We calculated surface energy and mean nearest-neighbour distance for 11 films with (010) faces with CHGNet 0.3.0. The chgnet package was used for all runs. The results are listed below.

```
crystal	crystal structure	film	surface energy (J/m²)	mean nearest-neighbour distance (Å)
SnSiO4(010)	Cmmm	15.9 Å	1.01	1.851
Nb2O5(010)	Pmmn	6.4 Å	0.45	1.893
RuWO5(010)	Amm2	9.8 Å	0.47	1.898
HfWO4(010)	Cmmm	7.0 Å	0.63	1.994
MgCoF4(010)	Cmmm	13.2 Å	0.43	1.998
LaTaO4(010)	Cmc2_1	22.0 Å	0.61	2.033
Sc4AlInN6(010)	C2/m	4.7 Å	1.51	2.118
GaIn3P4(010)	Cm	6.1 Å	0.22	2.436
PdSe2(010)	Pa-3	6.4 Å	0.04	2.467
AlGa2SbAs2(010)	Imm2	6.3 Å	0.29	2.485
Ba3P4(010)	Fdd2	13.8 Å	0.18	2.630
```

Of all crystals listed, Sc4AlInN6(010) has the highest surface energy (1.51 J/m²) and PdSe2(010) the lowest (0.04 J/m²). A larger mean nearest-neighbour distance tends to go with a lower surface energy. This is a tendency, not a strict rule. Sc4AlInN6(010) and Nb2O5(010) go against this tendency. Sc4AlInN6(010) has the larger mean nearest-neighbour distance of the two (2.118 Å against 1.893 Å). Yet its surface energy is higher: 1.51 J/m² against 0.45 J/m².